The following table gives calculated distance to the site's neighbours and maximum gap near the Fermi level for 19 point defects in crystals that contain zinc. The calculations used r2SCAN and were carried out in VASP.

```
crystal     crystal structure                      defect  mean distance to neighbours (Å)  max. gap near the Fermi level (eV)
Zn2CdO3                    Cm                    8.33% Mn                             2.02                                0.38
ZnO                  wurtzite  Rh-doped, cell of 36 atoms                             2.14                                0.39
MgZn3O4                  P3m1  Cu-doped, cell of 32 atoms                             1.98                                0.53
ZnHgS2                     Cm  Br-doped, cell of 36 atoms                             2.88                                0.76
ZnCd3Se4                P-43m  Au-doped, cell of 32 atoms                             2.59                                0.80
CaZn2As2                P-3m1  Mg-doped, cell of 30 atoms                             2.59                                0.89
ZnCd3Se2S2               P3m1  Cl-doped, cell of 32 atoms                             2.76                                0.98
ZnCd4Se5                I-4m2                       10% P                             2.52                                0.99
ZnAg2SnS4                 I-4  Ge-doped, cell of 32 atoms                             2.24                                1.06
MgZn4O5                 I-4m2                      25% Al                             1.83                                1.20
CaZn3O4                  Amm2                     12.5% N                             2.07                                1.28
ZnCdTe2                   R3m  Ag-doped, cell of 28 atoms                             2.79                                1.29
Zn3Cd3SeS5                 Cm  Al-doped, cell of 24 atoms                             2.36                                1.52
ZnTe              zinc blende  Al-doped, cell of 32 atoms                             2.69                                1.72
Zn3SeS2                   R3m                    8.33% Cl                             2.56                                1.97
MgZn2Se3                 P3m1  Al-doped, cell of 24 atoms                             2.45                                1.99
ScZnInO4                  R3m  Ga-doped, cell of 28 atoms                             1.91                                2.32
ZnS                    P6_3mc                     5.56% P                             2.31                                2.42
ZnSiO3                    R3m  In-doped, cell of 35 atoms                             2.17                                2.64
```

The largest maximum gap near the Fermi level in the table belongs to In-doped ZnSiO3, and the smallest maximum gap near the Fermi level belongs to Zn2CdO3 with 8.33% Mn. Comparing the distance to the site's neighbours column with the maximum gap near the Fermi level column, we find no clear pattern between the two. Mg-doped CaZn2As2 and Zn3SeS2 with 8.33% Cl have nearly the same distance to the site's neighbours (2.59 Å and 2.56 Å), but clearly different maximum gap near the Fermi level: 0.89 eV against 1.97 eV.